The table below holds the maximum shift of a host atom and outward shift of the neighbours for 9 silicon vacancies. All values are computed with PET-MAD-S 1.6 in UPET.

| crystal | crystal structure | defect | max. shift of a host atom (Å) | mean outward shift of neighbours (Å) |
|---|---|---|---|---|
| Si4GeC | Imm2 | Si vacancy (site 1 of 4), cell of 29 atoms | 0.52 | -0.373 |
| SiGe7 | R3 | Si vacancy, cell of 31 atoms | 1.11 | -0.349 |
| Si2Ge3Sn | I-4m2 | Si vacancy, +1% biaxial strain in the (001) plane, cell of 53 atoms | 0.41 | -0.297 |
| Si3Ge7 | R3m | Si vacancy (site 3 of 3), cell of 29 atoms | 0.49 | -0.286 |
| Si5GeSn2 | P-42m | Si vacancy (next to 1 Ge, 1 Si and 2 Sn), cell of 31 atoms | 0.47 | -0.270 |
| Si9Ge | Cm | Si vacancy (site 9 of 9), cell of 29 atoms | 0.35 | -0.234 |
| Pd6Si2Ge | P-6 | Si vacancy (site 2 of 2), cell of 26 atoms | 0.14 | -0.034 |
| HfTi7Si8 | Pm | Si vacancy (site 1 of 8), cell of 31 atoms | 0.12 | -0.032 |
| Ba3Al2Si2 | Immm | Si vacancy, cell of 34 atoms | 0.11 | 0.024 |

Crystals with a larger outward shift of the neighbours mostly have a smaller maximum shift of a host atom. The Si vacancy in SiGe7 has a larger outward shift of the neighbours than the Si vacancy in Si4GeC (-0.349 Å against -0.373 Å), yet its maximum shift of a host atom is larger (1.11 Å against 0.52 Å). In this table the Si vacancy in SiGe7 reaches the largest maximum shift of a host atom, 1.11 Å, while the Si vacancy in Ba3Al2Si2 has the smallest maximum shift of a host atom, 0.11 Å.